**Net spin moment per atom, density and mean nearest-neighbour distance computed for crystals that contain manganese**

For 10 crystals that contain manganese, the net spin moment per atom, density and mean nearest-neighbour distance were calculated at the PBE level using VASP. The results are collected in the following table. The mean atomic mass is not a result of the calculations. It follows directly from the chemical formula.

\begin{tabular}{lrrrrr}
\hline
crystal & structure & mean atomic mass (u) & net moment per atom (μB) & density (g/cm³) & mean nearest-neighbour distance (Å) \\
\hline
MnFeCoNi2 & Pm & 57 & 1.730 & 8.2 & 2.4720 \\
NbMnAs2 & P-3m1 & 74 & 0.745 & 7.3 & 2.5335 \\
Mn3CuN & P-4m2 & 48 & 0.001 & 7.1 & 2.0580 \\
TaMnO4 & C2/m & 50 & 0.667 & 6.3 & 1.8940 \\
Mn2CdO4 & Fddd & 41 & 0.000 & 5.5 & 1.9658 \\
Y2MnAlO6 & R-3 & 36 & 0.400 & 5.4 & 1.9840 \\
MnO2 & P4\_2nm & 29 & 0.000 & 5.1 & 1.8697 \\
MnCrSO & Pm & 39 & 0.022 & 4.5 & 2.0384 \\
MnSiCO & Cm & 28 & 0.000 & 4.1 & 1.8576 \\
MgMnS2 & Cm & 36 & 1.250 & 3.3 & 2.5958 \\
\hline
\end{tabular}

Reading down the mean nearest-neighbour distance column, the largest value is that of MgMnS2, 2.5958 Å, and the smallest value is that of MnSiCO, 1.8576 Å. A larger mean nearest-neighbour distance mostly goes with a larger net spin moment per atom in this table. The trend does not hold for every pair. Mn3CuN has the larger mean nearest-neighbour distance (2.0580 Å against 1.8940 Å), yet its net spin moment per atom is smaller than that of TaMnO4 (0.001 μB against 0.667 μB).